## Minimum direct gaps for a set of crystals of space group R-3m

Calculations with r2SCAN+rVV10, carried out in VASP, yielded the minimum direct gaps of the 11 crystals of space group R-3m shown in the table. The structures used had been relaxed beforehand with r2SCAN. Unlike the other columns, the mean atomic mass is derived directly from the formula rather than calculated.

```
crystal    minimum direct gap (eV)  mean atomic mass (u)
MgCN2                          5.1                  16.1
Cs2O                           1.8                  93.9
SrZrN2                         1.1                  51.7
ZrHfO4                         4.1                  55.6
Al2CO                          1.2                  20.5
CaCN2                          4.7                  20.0
ZrGeO4                         2.3                  38.0
K2LiLuCl6                      5.7                  47.3
Pb4TeS3                        0.8                 131.6
Ge4TeS3                        0.1                  64.3
In6Te                          0.5                 116.6
```

The minimum direct gap ranges from 0.1 eV for Ge4TeS3 to 5.7 eV for K2LiLuCl6. As a rule, crystals whose minimum direct gap is larger have a lower mean atomic mass. An exception is formed by ZrHfO4 and Al2CO: ZrHfO4 has the larger minimum direct gap (4.1 eV against 1.2 eV), yet its mean atomic mass is higher (55.6 u against 20.5 u). A further exception is formed by Cs2O and SrZrN2: Cs2O has the larger minimum direct gap of the two (1.8 eV against 1.1 eV), yet its mean atomic mass is higher than that of SrZrN2 (93.9 u against 51.7 u).